**Point defects in crystals that contain phosphorus: calculated maximum gap near the Fermi level and distance to the site's neighbours**

Here I collect 9 point defects in crystals that contain phosphorus and give their maximum gap near the Fermi level and distance to the site's neighbours, each calculated with HSE06 using the unnamed code.

| crystal | crystal structure | defect | max. gap near the Fermi level (eV) | mean distance to neighbours (Å) |
|---|---|---|---|---|
| AuPO4 | C2/c | Ge-doped, cell of 36 atoms | 1.99 | 1.7838 |
| Mg2PN3 | Cmc2_1 | 25% Sb | 0.58 | 2.5127 |
| Na3InP2O8 | C2/m | Ge-doped, cell of 56 atoms | 3.09 | 1.7457 |
| CuPN2 | I-42d | Ge-doped, cell of 32 atoms | 1.27 | 2.1735 |
| Cu3PSe4 | Pmn2_1 | 16.7% Hg | 0.35 | 2.7097 |
| Zn2PN3 | Cmc2_1 | 12.5% Sb | 3.59 | 1.9466 |
| BP | zinc blende | In-doped, cell of 54 atoms | 1.65 | 2.3040 |
| CdSnP2 | I-42d | Ge-doped, cell of 40 atoms | 1.20 | 2.3558 |
| GaP | zinc blende | 6.25% Bi | 1.83 | 2.6197 |

Of all the crystals here, Cu3PSe4 with 16.7% Hg has the largest distance to the site's neighbours (2.7097 Å), while Ge-doped Na3InP2O8 has the smallest (1.7457 Å). As a tendency, the distance to the site's neighbours falls as the maximum gap near the Fermi level rises in this table. Compare GaP with 6.25% Bi with Ge-doped CuPN2. Although GaP with 6.25% Bi has the larger maximum gap near the Fermi level, 1.83 eV against 1.27 eV, its distance to the site's neighbours of 2.6197 Å is larger than that of Ge-doped CuPN2, 2.1735 Å.